### Crystals that contain cadmium, minimum direct gaps

This table lists the minimum direct gaps of 16 crystals that contain cadmium, which I calculated with PBEsol in Quantum ESPRESSO. The column with the mean atomic mass comes from the formulas, not from the calculations.

| crystal | structure | minimum direct gap (eV) | mean atomic mass (u) |
|---|---|---|---|
| ZnCd4Se2S3 | R3m | 0.5 | 76.9 |
| SrCd3O4 | R-3m | 0.5 | 61.1 |
| MgCdTeS | P3m1 | 0.6 | 74.1 |
| MgCd4Te5 | R3m | 0.8 | 111.2 |
| MgCd4Te5 | I-4m2 | 0.9 | 111.2 |
| Zn3CdSe4 | Pm | 0.9 | 78.1 |
| CaZn2CdO4 | Pm | 1.0 | 43.4 |
| Be2Cd3Te5 | R3m | 1.0 | 99.3 |
| Zn4CdTe5 | I-4m2 | 1.1 | 101.2 |
| Mg4Cd3Se3S4 | R3m | 1.2 | 57.1 |
| MgZn3CdS5 | R3m | 1.6 | 49.3 |
| MgZn3Cd2S6 | P31m | 1.7 | 53.1 |
| CdAl2O4 | Cmcm | 2.9 | 32.9 |
| MgAl3GaCdO8 | R3m | 3.1 | 29.7 |
| Cd2SeSO6 | Pm | 3.3 | 43.2 |
| MgCdF4 | Cmmm | 4.3 | 35.5 |

The 5 crystals that contain tellurium have a mean minimum direct gap of 0.9 eV, the others one of 1.9 eV. On the whole, a larger minimum direct gap goes with a lower mean atomic mass in this table. Compare Zn4CdTe5 with SrCd3O4. With 1.1 eV against 0.5 eV, Zn4CdTe5 has a larger minimum direct gap, yet its mean atomic mass of 101.2 u is higher than the 61.1 u of SrCd3O4.